The table lists the band gap and refractive index of 11 crystals of three elements, calculated with r2SCAN in the unnamed code.

| crystal | structure | band gap (eV) | long-wavelength refractive index |
|---|---|---|---|
| K3I2Cl | P-3m1 | 4.5 | 1.615 |
| LiBiS2 | R-3m | 1.8 | 2.946 |
| Tl2TeS4 | I4/m | 1.2 | 2.994 |
| ThHf2O6 | P-31m | 5.1 | 2.045 |
| BaZrN2 | P4/nmm | 1.5 | 2.601 |
| ZnCO3 | R-3c | 4.4 | 1.799 |
| BaSr5O6 | P-62m | 3.3 | 1.933 |
| SrTiO3 | R3c | 2.5 | 2.343 |
| WSnO5 | Pmc2_1 | 1.8 | 1.893 |
| Mg2SnO4 | spinel | 2.7 | 1.873 |
| ZrAs2S6 | P4_2/m | 1.3 | 2.503 |

Tl2TeS4 shows the highest refractive index of the set, 2.994, and K3I2Cl the lowest, 1.615. Crystals with a larger band gap tend to have a lower refractive index. ThHf2O6 and Mg2SnO4 depart from this. ThHf2O6 has the larger band gap (5.1 eV against 2.7 eV), yet its refractive index is higher (2.045 against 1.873). For the 3 entries that contain sulfur, the mean refractive index comes to 2.814. For the rest it is 2.013.